**The band gaps of crystals that contain gallium**

For 7 crystals that contain gallium we compute the band gaps with PBE, using GPAW 26.7.0 with local orbitals, and collect the results in the table below. The crystal structures used here come from an earlier relaxation with PBEsol. Unlike the other columns, the mean atomic mass requires no calculation, since the formula determines it. The band gaps from PBE tend to be smaller than those found by measurement.

```
crystal      structure  mean atomic mass (u)  band gap (eV)
ScGaCu2O4        P-3m1                 38.22            1.0
Ga4As3P             Pc                 66.83            0.8
AlGaO3             R3c                 28.94            3.9
AlGa3AsP3         Amm2                 50.50            1.3
Al2GaP3           P3m1                 36.10            1.6
GaInSb2          P-4m2                107.02            0.0
GaIn3Sb2As2       Pmm2                100.94            0.0
```

Averaged over the 3 crystals that contain aluminium, the band gap is 2.3 eV. For the rest of the table it is 0.5 eV. A higher mean atomic mass tends to go with a smaller band gap in this table. Compare AlGa3AsP3 with ScGaCu2O4. The mean atomic mass of AlGa3AsP3 is higher (50.50 u against 38.22 u), while its band gap is larger (1.3 eV against 1.0 eV).